### Computed elastic constant C33, density and elastic constant C44 of crystals that contain cobalt

10 crystals that contain cobalt, each with its elastic constant C33, density and elastic constant C44. The numbers come from my PET-OMat-S calculations in UPET.

```
crystal             C33 (GPa)  density (g/cm³)  C44 (GPa)
CoPd2RuSi8 (R-3m)       189.7            5.500      45.52
Ce2AlCo2As (P4mm)        92.1            7.038       4.86
CeFeCoP2 (I-4m2)         95.5            7.048      54.37
Zr2Co2SbAs (R3m)        226.4            7.745      85.72
CoCuSn2 (P-3m1)         155.7            8.256      51.63
MnFe5CoNi (P4/mmm)      206.6            8.269     110.83
MnFeCo2 (I-4m2)         190.6            8.708     155.31
CoCu3 (R-3m)            265.0            8.974      48.45
NbCo6W (P-6m2)          445.6           11.106     109.07
CoRu4 (R-3m)            523.2           11.556     130.93
```

The density and the elastic constant C33 tend to rise together in this table. Compare CeFeCoP2 and CoPd2RuSi8. The density of CeFeCoP2 is higher (7.048 g/cm³ against 5.500 g/cm³), but its elastic constant C33, 95.5 GPa, is lower than that of CoPd2RuSi8, 189.7 GPa. The elastic constant C33 is highest for CoRu4, with 523.2 GPa, and lowest for Ce2AlCo2As, with 92.1 GPa.